## Surface energy and mean nearest-neighbour distance of films that contain nickel

For 8 films that contain nickel, the table gives the surface energy and mean nearest-neighbour distance as obtained from MACE-MPA-0 calculations carried out with MACE 0.3.16.

| crystal | crystal structure | film | surface energy (J/m²) | mean nearest-neighbour distance (Å) |
|---|---|---|---|---|
| Al4Ni3Pt(100) | Cmmm | 5.8 Å | 1.9 | 2.4480 |
| InNi3(0001) | P6_3/mmc | 8.3 Å | 1.5 | 2.5412 |
| FeNiPt2(110) | Pmmm | 8.6 Å | 1.8 | 2.6166 |
| CoNiB2(100) | C2/m | 10.8 Å | 2.3 | 1.9388 |
| VNiPt(010) | Imm2 | 5.5 Å | 2.5 | 2.5317 |
| Co2NiSi6(11-20) | P-3m1 | 3.8 Å | 1.5 | 2.3002 |
| NiSi(001) | Pnma | 14.0 Å | 1.9 | 2.2856 |
| TaNi2(110) | I4/mmm | 11.2 Å | 2.0 | 2.5502 |

For these crystals, the surface energy and the mean nearest-neighbour distance appear to be unrelated.